**Crystals of space group Imm2 compared by mean nearest-neighbour distance, shear modulus, minimum optical phonon frequency and maximum zone-centre phonon frequency without LO shift**

Here we turn to 6 crystals of space group Imm2. Their mean nearest-neighbour distance, shear modulus, minimum optical phonon frequency and maximum zone-centre phonon frequency without LO shift, as calculated with rev-vdW-DF2 in CP2K 2026.2, are listed in the table that follows.

\begin{tabular}{lrrrr}
\hline
crystal & mean nearest-neighbour distance (Å) & shear modulus (GPa) & min. optical phonon at Γ (cm⁻¹) & max. phonon at Γ, no LO shift (cm⁻¹) \\
\hline
B3AsP2 & 1.98 & 149.15 & 220.6 & 791.0 \\
TaNbP2 & 2.54 & 114.55 & 156.9 & 396.7 \\
Al3SbAs2 & 2.51 & 36.08 & 74.3 & 344.6 \\
W3MoTe8 & 2.76 & 28.62 & 18.9 & 270.1 \\
WMo3Te8 & 2.76 & 27.61 & 21.7 & 278.0 \\
CsRbPdIBr5 & 2.82 & 7.18 & 28.0 & 242.6 \\
\hline
\end{tabular}

On the whole, crystals with a higher minimum optical phonon frequency also tend to have a higher maximum zone-centre phonon frequency without LO shift, although the trend is not without exceptions. The tendency does not hold for CsRbPdIBr5 and W3MoTe8. With a higher minimum optical phonon frequency (28.0 cm⁻¹ against 18.9 cm⁻¹), CsRbPdIBr5 still has a lower maximum zone-centre phonon frequency without LO shift (242.6 cm⁻¹ against 270.1 cm⁻¹). Of the crystals in the table, B3AsP2 has the highest minimum optical phonon frequency, 220.6 cm⁻¹, and W3MoTe8 the lowest, 18.9 cm⁻¹.